**Computed Fermi velocity and density of states near the Fermi level of crystals of three elements**

For 8 crystals of three elements, the table reports the Fermi velocity and density of states near the Fermi level. These are calculated values: the unnamed code was used with PBEsol throughout. The mean atomic mass needs no calculation. It is given by the formula of each crystal.

| crystal | structure | mean Fermi velocity (×10⁵ m/s) | mean atomic mass (u) | DOS within 0.2 eV of the Fermi level (states/eV per atom) |
|---|---|---|---|---|
| SiGeSn2 | R3m | 4.74 | 85 | 0.19 |
| AlNiCu2 | F-43m | 8.11 | 53 | 0.40 |
| Nb2CN | P4/mmm | 8.34 | 53 | 0.41 |
| WMoN2 | P-3m1 | 7.40 | 77 | 0.43 |
| Hf2InAg | P4mm | 3.76 | 145 | 0.63 |
| WMoN2 | P3m1 | 3.71 | 77 | 0.64 |
| Fe2CoPd | P4/mmm | 3.34 | 69 | 0.73 |
| VAlNi2 | Heusler | 2.31 | 49 | 0.97 |

Of all crystals in the table, VAlNi2 has the highest density of states near the Fermi level (0.97 states/eV per atom) and SiGeSn2 the lowest (0.19 states/eV per atom). There is a tendency, with some exceptions, for the Fermi velocity to be lower in crystals where the density of states near the Fermi level is higher. Compare Nb2CN with SiGeSn2. Although Nb2CN has the higher density of states near the Fermi level (0.41 states/eV per atom, against 0.19 states/eV per atom for SiGeSn2), its Fermi velocity of 8.34 ×10⁵ m/s is higher than the 4.74 ×10⁵ m/s of SiGeSn2.